Crystals that contain oxygen: refractive index and effective hole mass

Calculated refractive index and effective hole mass for 10 crystals that contain oxygen follow. Method: r2SCAN, program: unnamed code.

| crystal | structure | long-wavelength refractive index | hole mass (mₑ) |
|---|---|---|---|
| ZnSiO3 | Imm2 | 1.937 | 1.050 |
| Zn2SiSnO6 | R3 | 2.009 | 2.431 |
| Ca2LaTaO6 | C2/m | 2.029 | 2.275 |
| LuYO3 | C2/m | 2.041 | 0.987 |
| LuYIn2O6 | Imm2 | 2.047 | 1.337 |
| ZnSnO3 | R3c | 2.080 | 2.251 |
| HfO2 | rutile | 2.090 | 2.069 |
| HfO2 | fluorite | 2.216 | 0.716 |
| ZrTiO4 | I-4m2 | 2.254 | 2.724 |
| ScTa3O9 | Pnma | 2.314 | 1.653 |

The table gives no clear connection between refractive index and effective hole mass. Of all entries, ZrTiO4 shows the largest effective hole mass (2.724 mₑ) and HfO2 (fluorite) the smallest (0.716 mₑ).